This page collects 6 crystals that contain iron together with their density and Young's modulus, which we calculated with PBEsol using Quantum ESPRESSO.

```
crystal     structure  density (g/cm³)  Young's modulus (GPa)
MnFe3            Pmm2             9.31                    500
FeSeS        P2_12_12             6.39                    277
NbFeSb   half-Heusler             8.80                    226
FeTe2            Pnnm             8.35                    196
Ti2Fe          I4/mcm             5.81                     68
Sc2Fe          I4/mcm             4.53                     61
```

There is a general tendency for the Young's modulus to be higher in crystals whose density is higher, with some exceptions. The tendency does not hold for NbFeSb and FeSeS. Although the density of NbFeSb is higher (8.80 g/cm³ against 6.39 g/cm³), its Young's modulus is lower than that of FeSeS (226 GPa against 277 GPa). Looking at the density, the values span from 4.53 g/cm³ for Sc2Fe to 9.31 g/cm³ for MnFe3.